Calculated minimum direct gaps for crystals that contain oxygen

The minimum direct gaps shown for the following 13 crystals that contain oxygen were obtained by calculation, with G0W0@PBE as the method and VASP as the code. Structural relaxation was done beforehand, with PBE. The column for mean atomic mass needs no calculation, since the formula determines it.

| crystal | structure | mean atomic mass (u) | minimum direct gap (eV) |
|---|---|---|---|
| MgSiO3 | R3c | 20 | 7.8 |
| CsLiWO4 | F-43m | 55 | 6.4 |
| Y2HfTiO7 | Cm | 47 | 6.2 |
| CaO | rock salt | 28 | 6.2 |
| Zr2HfTiO8 | P-42m | 45 | 5.2 |
| ScTaO4 | I-4m2 | 48 | 4.4 |
| Na2TaNbO6 | R3 | 42 | 4.1 |
| BaTiSnPbO6 | F-43m | 61 | 4.0 |
| Sr2SeO | R-3m | 68 | 3.5 |
| ZrMoH2O6 | R-3 | 29 | 2.8 |
| LiInO2 | P-6m2 | 38 | 1.9 |
| SnO2 | Pa-3 | 50 | 1.2 |
| Zn3CdO4 | P3m1 | 47 | 0.8 |

There is no clear connection between the mean atomic mass and the minimum direct gap of these crystals. Among these crystals, MgSiO3 has the largest minimum direct gap (7.8 eV) and Zn3CdO4 the smallest (0.8 eV).